# Crystals of two elements: computed densities of states near the Fermi level

For 11 crystals of two elements, the densities of states near the Fermi level were obtained from LDA calculations carried out in SIESTA, and the results are compiled below. The crystal structures had been relaxed beforehand with r2SCAN. Mean atomic masses were obtained from the formulae rather than from the calculations.

\begin{tabular}{lrrr}
\hline
crystal & structure & mean atomic mass (u) & DOS within 0.2 eV of the Fermi level (states/eV per atom) \\
\hline
VPt8 & I4/mmm & 179 & 1.0 \\
NiCu5 & C2/m & 63 & 0.4 \\
CoCu8 & I4/mmm & 63 & 0.7 \\
AgIr & Cmmm & 150 & 1.1 \\
AlPd4 & I4/m & 91 & 0.5 \\
VS & Pnma & 42 & 0.9 \\
HfGe & Cmcm & 126 & 0.3 \\
NbSi2 & P6\_222 & 50 & 0.4 \\
Ga3Rh & Cu3Au type & 78 & 0.5 \\
TaO2 & rutile & 71 & 0.4 \\
MgAg3 & P6\_3/mmc & 87 & 0.3 \\
\hline
\end{tabular}

A clear connection between density of states near the Fermi level and mean atomic mass cannot be established from these data.